# Table: density and volume per atom for elemental crystals

The table below gives the density and volume per atom of 7 elemental crystals, all calculated with BLYP+D3(BJ) in the unnamed plane-wave code.

| crystal | structure | density (g/cm³) | volume per atom (Å³) |
|---|---|---|---|
| V | bcc | 6.9 | 12.3 |
| Sb | fcc | 7.5 | 26.9 |
| Au | fcc | 18.6 | 17.6 |
| Rh | hcp | 12.3 | 13.9 |
| P | R-3m | 3.2 | 16.2 |
| Mo | bcc | 10.4 | 15.3 |
| Rh | fcc | 12.4 | 13.8 |

Sb has the largest volume per atom in the table (26.9 Å³). The smallest volume per atom belongs to V (12.3 Å³). In this table the density and the volume per atom show no clear relation. For reference, the density in g/cm³ is 1.6605 times the mean atomic mass in u over the volume per atom in Å³.